The table below lists the Fermi velocity, volume per atom and density of states near the Fermi level of 11 crystals with the Heusler structure, as calculated with r2SCAN in GPAW. The column for mean atomic mass is included for comparison. It is fixed by the formula rather than obtained from the calculations.

| crystal | mean Fermi velocity (×10⁵ m/s) | volume per atom (Å³) | mean atomic mass (u) | DOS within 0.2 eV of the Fermi level (states/eV per atom) |
|---|---|---|---|---|
| LiNi2Ge | 4.8 | 11.145 | 49.2 | 0.6 |
| TiZnNi2 | 3.8 | 12.289 | 57.7 | 0.7 |
| Co2ReGe | 5.1 | 12.690 | 94.2 | 0.3 |
| MnCo2Sn | 4.9 | 13.225 | 72.9 | 0.4 |
| LiIr2Sn | 10.2 | 14.687 | 127.5 | 0.2 |
| CuRh2Sn | 5.4 | 14.735 | 97.0 | 0.4 |
| Cu2AgSn | 13.0 | 15.703 | 88.4 | 0.2 |
| LiGa2Ag | 12.2 | 16.017 | 63.6 | 0.3 |
| MgAlAg2 | 13.7 | 16.880 | 66.8 | 0.2 |
| MgCdAg2 | 14.3 | 18.296 | 88.1 | 0.3 |
| CuAu2Bi | 8.4 | 19.577 | 166.6 | 0.5 |

Looking down the column for volume per atom, we find the largest value for CuAu2Bi (19.577 Å³) and the smallest for LiNi2Ge (11.145 Å³). There is a tendency for volume per atom and Fermi velocity to go together: a larger volume per atom generally comes with a higher Fermi velocity. Compare CuAu2Bi with Cu2AgSn. The volume per atom of CuAu2Bi is 19.577 Å³, that of Cu2AgSn 15.703 Å³, and yet the Fermi velocity of CuAu2Bi (8.4 ×10⁵ m/s) is lower than that of Cu2AgSn (13.0 ×10⁵ m/s). Dividing the table into the 4 crystals that contain silver and those that do not gives mean volume per atom values of 16.724 Å³ and 14.050 Å³ respectively.